# Crystals that contain sulfur, elastic constant C33, band gap and elastic constant C13

Values for elastic constant C33, band gap and elastic constant C13 of 10 crystals that contain sulfur come from PBEsol calculations run in the unnamed code.

```
crystal     structure  C33 (GPa)  band gap (eV)  C13 (GPa)
NaAlS2          I-42d         30            3.5      32.20
CsLaS2           R-3m         68            2.4      24.91
Cd4Hg2SeS5       P3m1         92            0.2      42.41
Zn2Hg2TeS3       P3m1        112            0.0      42.09
Sn4S5            I4/m        116            0.0      29.58
Mg5ZnS6        P4/mmm        153            1.2      44.88
CaCu2S2        I4/mmm        156            0.9      54.65
CuGeAsS           R3m        158            0.0      40.08
BaNbS3       P6_3/mmc        159            0.0      25.14
Nb4SeS3         P-6m2        367            0.0     128.67
```

Crystals with a higher elastic constant C33 mostly have a smaller band gap. CaCu2S2 breaks the pattern relative to Zn2Hg2TeS3, with a higher elastic constant C33 (156 GPa vs 112 GPa) but a larger band gap (0.9 eV vs 0.0 eV).